We calculate the minimum direct gaps of 17 crystals of two elements with r2SCAN+D3(BJ) in GPAW, and the table below gives the results. All structures have already been relaxed with r2SCAN, and we use them as they are. Unlike the other columns, the mean atomic mass follows directly from the formula.

| crystal | structure | mean atomic mass (u) | minimum direct gap (eV) |
|---|---|---|---|
| CdSe | wurtzite | 96 | 1.069 |
| BaSb | P-6m2 | 130 | 1.071 |
| K3P | Fm-3m | 37 | 1.530 |
| AlSb | zinc blende | 74 | 2.021 |
| Ga2S3 | Imm2 | 47 | 2.095 |
| Rb2S | antifluorite | 68 | 2.725 |
| ZnS | wurtzite | 49 | 2.786 |
| SnO2 | I-42d | 50 | 2.970 |
| SiC | P6_3mc | 20 | 3.579 |
| GeO2 | P6_222 | 35 | 4.017 |
| LiN3 | R-3m | 12 | 4.547 |
| RbN3 | R-3m | 32 | 4.744 |
| KN3 | R-3m | 20 | 4.979 |
| NaH | rock salt | 12 | 5.274 |
| CaCl2 | Pnnm | 37 | 6.040 |
| SiO2 | Fd-3m | 20 | 6.087 |
| SiO2 | P6_222 | 20 | 6.548 |

Of all entries, SiO2 (P6_222) shows the largest minimum direct gap (6.548 eV) and CdSe the smallest minimum direct gap (1.069 eV). We see mean atomic mass and minimum direct gap move in opposite directions in most rows: a crystal with a higher mean atomic mass usually has a smaller minimum direct gap. CaCl2 and SiC go against this tendency. The mean atomic mass of CaCl2 is higher (37 u against 20 u), yet its minimum direct gap is larger (6.040 eV against 3.579 eV). The mean minimum direct gap comes to 5.405 eV for the 3 crystals that contain silicon and to 3.276 eV for the others.